For 6 crystals of space group R3c, the lattice parameter a and density were calculated with PW91, using GPAW 26.7.0, and the results are collected in the following table. The mean atomic mass is included for reference. It is fixed by the formula and does not come from the calculations.

```
crystal  a (Å)  mean atomic mass (u)  density (g/cm³)
AlInO3    5.19                  38.0             5.99
ScInO3    5.45                  41.6             5.53
ScAlO3    5.10                  24.0             3.97
LiNbO3    5.19                  29.6             4.52
GaInO3    5.32                  46.5             6.73
LiTaO3    5.20                  47.2             7.21
```

If the crystals are compared pairwise, the one with the larger lattice parameter a mostly also has the higher mean atomic mass. Exceptions do occur. For ScInO3, a lattice parameter a of 5.45 Å is found together with a mean atomic mass of 41.6 u, and for LiTaO3, a lattice parameter a of 5.20 Å together with a mean atomic mass of 47.2 u. Thus ScInO3 has the larger lattice parameter a, but its mean atomic mass is lower. Of the crystals listed, ScInO3 has the largest lattice parameter a (5.45 Å), while ScAlO3 has the smallest lattice parameter a (5.10 Å). For the 3 crystals that contain indium, the lattice parameter a averages 5.32 Å. The remaining crystals average 5.16 Å. Although the lattice parameter a is almost equal for LiNbO3 (5.19 Å) and LiTaO3 (5.20 Å), a clear difference in mean atomic mass is found, 29.6 u compared with 47.2 u.